This entry collects mean nearest-neighbour distance, Poisson's ratio and transverse speed of sound of 17 crystals that contain platinum, each obtained with PET-OMat-S in UPET.

```
crystal      structure  mean nearest-neighbour distance (Å)  Poisson's ratio  transverse speed of sound (km/s)
La2ZnPt         P4/mmm                                3.198             0.39                               1.3
FePdPt2         P4/mmm                                2.755             0.32                               2.2
FeCoPt2           R-3m                                2.669             0.28                               2.5
CoPdPt            Imm2                                2.661             0.32                               2.3
Fe2Ni2Pt3Ir       Pmmm                                2.642             0.22                               2.5
NiCu3Pt2Ir3       P31m                                2.633             0.32                               2.4
Fe2Ni2Pd3Pt       Amm2                                2.611             0.29                               2.5
Fe2CoPt           Pmm2                                2.585             0.29                               2.4
CoCuPt2            R3m                                2.582             0.32                               2.3
MnFe6NiPt2        P4mm                                2.537             0.33                               2.4
Pd4Pt2Ge3         Amm2                                2.536             0.40                               1.7
HfPt2SnS8         C2/m                                2.444             0.24                               2.1
PdPt3Si4            Cc                                2.436             0.33                               2.4
PtIrSi2           Pmm2                                2.424             0.36                               2.1
CoNiPt2Ge4          Pm                                2.416             0.32                               2.3
CoPtSi2           P4mm                                2.358             0.34                               2.6
Fe6NiPtB8           C2                                1.978             0.29                               3.8
```

The mean nearest-neighbour distance of La2ZnPt, 3.198 Å, is the largest mean nearest-neighbour distance listed, while that of Fe6NiPtB8, 1.978 Å, is the smallest mean nearest-neighbour distance. Sorting by transverse speed of sound does not bring the mean nearest-neighbour distances into any clear order.